The table lists the density, minimum optical phonon frequency, mean nearest-neighbour distance and maximum zone-centre phonon frequency without LO shift of 10 crystals of two elements. All values were calculated with PBE in VASP.

\begin{tabular}{lrrrr}
\hline
crystal & density (g/cm³) & min. optical phonon at Γ (cm⁻¹) & mean nearest-neighbour distance (Å) & max. phonon at Γ, no LO shift (cm⁻¹) \\
\hline
TlBi2 (P6/mmm) & 10.52 & 34.4 & 3.357 & 71.32 \\
HfTa (P4/mmm) & 14.69 & 81.3 & 2.957 & 94.00 \\
LaHg2 (P6/mmm) & 11.04 & 41.0 & 3.111 & 110.01 \\
Ga3Ag2 (P-3m1) & 7.19 & 42.9 & 2.704 & 152.43 \\
Mo3Si (Fm-3m) & 8.80 & 159.3 & 2.686 & 287.09 \\
SiSn3 (P6\_3mc) & 4.96 & 29.0 & 2.688 & 314.43 \\
BaSi (Cmcm) & 4.31 & 73.8 & 2.959 & 320.88 \\
Al2Ru (I4/mmm) & 6.13 & 245.1 & 2.605 & 440.06 \\
PdP2 (C2/c) & 5.45 & 115.4 & 2.269 & 443.16 \\
MgH2 (rutile) & 1.43 & 183.9 & 1.940 & 1475.77 \\
\hline
\end{tabular}

- Where the density is higher, the maximum zone-centre phonon frequency without LO shift is usually lower.
- Compare Al2Ru and SiSn3. The density is 6.13 g/cm³ for Al2Ru and 4.96 g/cm³ for SiSn3, so Al2Ru has the higher density. Still, its maximum zone-centre phonon frequency without LO shift of 440.06 cm⁻¹ is higher than the 314.43 cm⁻¹ of SiSn3.
- Another exception is PdP2 compared with BaSi. Its density is higher, 5.45 g/cm³ against 4.31 g/cm³. Its maximum zone-centre phonon frequency without LO shift, at 443.16 cm⁻¹, is nonetheless higher than that of BaSi, at 320.88 cm⁻¹.
- The highest density belongs to HfTa (14.69 g/cm³), the lowest density to MgH2 (1.43 g/cm³).